For 11 films that contain oxygen, the table gives the band gap and surface energy, all calculated in Quantum ESPRESSO 7.5 at the PBEsol level.

```
crystal	crystal structure	film	band gap (eV)	surface energy (J/m²)
LaNbO4(001)	I4_1/a	11.5 Å	3.90	0.73
NaNbO3(10-11)	R-3	13.3 Å	3.86	0.69
YAuO2(10-10)	P6_3/mmc	9.2 Å	2.58	0.76
GeSnO4(100)	Pmn2_1	6.1 Å	1.35	1.43
HfSiO4(110)	F-43m	11.6 Å	0.94	1.58
SbO2(001)	C2/c	11.7 Å	0.00	1.27
GaCuSO(11-20)	P3m1	6.9 Å	0.00	0.03
VO2(001)	Pnma	16.8 Å	0.00	1.10
TiNbO4(010)	Cmmm	6.8 Å	0.00	0.63
PtO(101)	P4_2/mmc	8.0 Å	0.00	1.04
LiCoO2(11-20)	P6_3mc	7.0 Å	0.00	2.29
```

The band gap doesn't follow the surface energy in any obvious pattern across this table.